# Computed cohesive energies for a set of crystals of two elements

Calculated values of cohesive energies are reported here for 15 crystals of two elements. They were obtained with VASP 6.6.1 at the r2SCAN level. Unlike the other columns, the mean atomic mass is obtained from the formula alone and not from the calculations.

| crystal | structure | cohesive energy (eV/atom) | mean atomic mass (u) |
|---|---|---|---|
| AlN | NiAs type | 5.48 | 20.5 |
| CaC2 | C2/m | 5.91 | 21.4 |
| CaF2 | fluorite | 5.51 | 26.0 |
| CaF2 | P6_3/mmc | 5.32 | 26.0 |
| SiS2 | rutile | 3.90 | 30.7 |
| SrC2 | C2/m | 5.81 | 37.2 |
| GaN | wurtzite | 4.43 | 41.9 |
| Ga2S3 | Imm2 | 3.71 | 47.1 |
| AlAs | zinc blende | 3.87 | 51.0 |
| BaC2 | C2/m | 5.84 | 53.8 |
| GaAs | zinc blende | 3.31 | 72.3 |
| GaAs | wurtzite | 3.30 | 72.3 |
| Ga2Se3 | Imm2 | 3.35 | 75.3 |
| BaAs | P-6m2 | 3.71 | 106.1 |
| BaSb | P-6m2 | 3.49 | 129.5 |

On the whole, the mean atomic mass tends to be lower where the cohesive energy is higher. A comparison of BaC2 and SiS2 runs against this tendency. BaC2 has the higher cohesive energy of the two (5.84 eV/atom against 3.90 eV/atom), while its mean atomic mass (53.8 u) is higher than that of SiS2 (30.7 u). Replacing one element by the one below it in the same group does not shift the cohesive energy in a single direction: CaC2 5.91 eV/atom, SrC2 5.81 eV/atom, BaC2 5.84 eV/atom.